# Densities of states at the Fermi level computed for crystals that contain molybdenum

For 6 crystals that contain molybdenum, densities of states at the Fermi level were calculated with PW91 using FLEUR MaX-R8.1 and are tabulated below. Geometries come from a prior relaxation with PBE. The mean atomic mass column comes from the formula alone.

| crystal | DOS at the Fermi level (states/eV per atom) | mean atomic mass (u) |
|---|---|---|
| WMoO4 (Cmmm) | 0.301 | 57 |
| TiMo (Cmmm) | 1.199 | 72 |
| HfMoN2 (P-3m1) | 0.243 | 76 |
| IrMoO4 (Cmmm) | 0.378 | 59 |
| NbMo (Cmmm) | 0.606 | 94 |
| HfMo3N4 (P4/mmm) | 0.670 | 65 |

The highest density of states at the Fermi level belongs to TiMo, at 1.199 states/eV per atom. The lowest density of states at the Fermi level belongs to HfMoN2, at 0.243 states/eV per atom. Mean atomic mass and density of states at the Fermi level show no clear relation in this table.